Density and volume per atom of crystals of space group P-43m

We calculated the density and volume per atom of 19 crystals of space group P-43m with PBE in VASP. The results are collected in the table below. The mean atomic mass in the table is not a result of the calculations. It follows directly from the chemical formula.

| crystal | density (g/cm³) | volume per atom (Å³) | mean atomic mass (u) |
|---|---|---|---|
| V3AlN4 | 4.51 | 10.8 | 29.48 |
| ScSi3C4 | 3.14 | 11.7 | 22.16 |
| Be4PtGe3 | 5.02 | 18.6 | 56.13 |
| Si7Ge | 2.69 | 20.8 | 33.65 |
| Be3IrTe4 | 7.06 | 21.4 | 91.21 |
| HoS4 | 4.28 | 22.7 | 58.63 |
| Te4O | 7.09 | 24.6 | 105.28 |
| In3BAs4 | 5.45 | 25.0 | 81.87 |
| Ge3S4 | 2.96 | 27.7 | 49.45 |
| HgTe | 9.35 | 29.1 | 164.09 |
| Ga4Bi3P | 6.50 | 29.9 | 117.10 |
| Cd3HgSe4 | 5.88 | 30.1 | 106.71 |
| Rb5AlO4 | 2.58 | 33.4 | 51.83 |
| CdTe4 | 6.09 | 34.0 | 124.56 |
| Cd3Te5 | 5.20 | 39.0 | 121.90 |
| Bi4Te | 7.91 | 40.5 | 192.70 |
| CoBr4 | 2.81 | 44.8 | 75.71 |
| Ca | 1.32 | 50.4 | 40.08 |
| K4CuPb | 1.65 | 71.5 | 71.19 |

As a rule of thumb for this table, the higher the density, the higher the mean atomic mass. Not every pair of crystals follows it. V3AlN4 and K4CuPb do not follow this tendency. V3AlN4 has the higher density (4.51 g/cm³ against 1.65 g/cm³), but its mean atomic mass is lower (29.48 u against 71.19 u). Compare the two quantities that make up density. The mean atomic mass is larger for K4CuPb, which on its own would raise its density. The volume per atom, 71.5 Å³ for K4CuPb against 10.8 Å³ for V3AlN4, is also larger, and this effect is stronger. That is why K4CuPb is the less dense of the two. ScSi3C4 and Rb5AlO4 break the tendency too. The density of ScSi3C4 is higher, at 3.14 g/cm³ compared with 2.58 g/cm³ for Rb5AlO4, but its mean atomic mass is lower, at 22.16 u compared with 51.83 u. A larger volume per atom accounts for the lower density of Rb5AlO4. Each atom of Rb5AlO4 occupies 33.4 Å³, while each atom of ScSi3C4 occupies 11.7 Å³. Density is mean atomic mass over volume per atom, so Rb5AlO4 ends up less dense than ScSi3C4 despite its heavier atoms. Averaged over the 6 crystals that contain tellurium, the density is 7.12 g/cm³. Averaged over the rest, it is 3.75 g/cm³. The highest density in the table belongs to HgTe (9.35 g/cm³), and the lowest to Ca (1.32 g/cm³).

Compared with measurements, PBE usually overestimates volumes slightly and so underestimates densities slightly.